**Computed density and Young's modulus for crystals that contain aluminium**

Using MACE 0.3.16, I obtained the density and Young's modulus of 12 crystals that contain aluminium at the MACE-MPA-0 level. These calculated values are listed in the table.

\begin{tabular}{lrr}
\hline
crystal & density (g/cm³) & Young's modulus (GPa) \\
\hline
CsAlS2 (Fd-3m) & 2.8 & 28 \\
Al6Ag (C2/m) & 3.8 & 57 \\
Sc3Al2N5 (I4/mmm) & 4.1 & 348 \\
YAlN2 (P-6m2) & 4.2 & 146 \\
Al2GaAsN2 (Imm2) & 4.5 & 147 \\
AlGa4Sb3As2 (Imm2) & 5.0 & 69 \\
YAlFe3Si (P6\_3/mmc) & 5.9 & 201 \\
Al4CuAu (Cccm) & 6.3 & 84 \\
CrAlCuSb (P2\_1) & 6.7 & 53 \\
LaAl7Au3 (R-3c) & 7.4 & 137 \\
AlRu (P2\_13) & 7.6 & 127 \\
AlFeBi2O6 (R3) & 8.0 & 126 \\
\hline
\end{tabular}

The calculated density is lowest for CsAlS2, with 2.8 g/cm³, and highest for AlFeBi2O6, with 8.0 g/cm³. Across this set, the Young's modulus does not follow the density in any clear way.